Calculations with PBEsol in VASP yield the surface energy and minimum direct gap for 10 films that contain nitrogen. These values make up the table.

| crystal | crystal structure | film | surface energy (J/m²) | minimum direct gap (eV) |
|---|---|---|---|---|
| Li2SnN2(11-20) | P-3m1 | 6.5 Å | 1.5 | 0.927 |
| Li4HN(001) | I4_1/a | 4.9 Å | 0.8 | 1.191 |
| Na2LiN3O6(010) | Imm2 | 5.1 Å | 0.2 | 2.476 |
| InAlN2(100) | Pmn2_1 | 9.9 Å | 1.6 | 1.326 |
| GaInN2(11-20) | R3m | 5.0 Å | 1.5 | 0.660 |
| YSc4N5(110) | C2/m | 9.1 Å | 2.6 | 0.838 |
| NaN3(100) | C2/m | 8.9 Å | 0.2 | 4.314 |
| Ga3AsPN(010) | Cm | 3.7 Å | 0.6 | 2.195 |
| Sc2InN3(001) | Immm | 19.2 Å | 2.8 | 0.423 |
| B4PN3(010) | Cm | 5.2 Å | 1.0 | 1.442 |

As a rule, a larger minimum direct gap goes with a lower surface energy, though the rule need not hold for every pair. The tendency does not hold for InAlN2(100) and Li2SnN2(11-20). Although the minimum direct gap is larger for InAlN2(100), at 1.326 eV compared with 0.927 eV, its surface energy of 1.6 J/m² is higher than the 1.5 J/m² of Li2SnN2(11-20).